Computed band gaps: crystals of space group Fdd2

For 12 crystals of space group Fdd2, band gaps were calculated with LAK, using VASP. The crystal structures were relaxed beforehand with r2SCAN. Mean atomic mass is fixed by the formula, so it is not a result of these calculations.

```
crystal  mean atomic mass (u)  band gap (eV)
P2O5                    20.28          6.517
P2Se5                   65.26          1.017
Nb3AsP2                 69.26          0.000
ZrP2S6                  38.39          2.566
NaBiTe2                121.79          1.157
PdPtSi4                 68.97          0.000
Sr3P4                   55.25          1.311
TiSiGe                  49.53          0.000
P2S5                    31.75          1.974
TiP2S6                  33.58          1.824
HfP2S6                  48.09          2.926
TaNb2P3                 76.61          0.000
```

Replacing one element by the next in its group lowers the band gap at each step: P2O5 6.517 eV, P2S5 1.974 eV, P2Se5 1.017 eV. A lower mean atomic mass is mostly found in crystals whose band gap is larger. Compare NaBiTe2 and TiSiGe: the band gap is larger for NaBiTe2 (1.157 eV, against 0.000 eV), but the mean atomic mass is higher (121.79 u, against 49.53 u).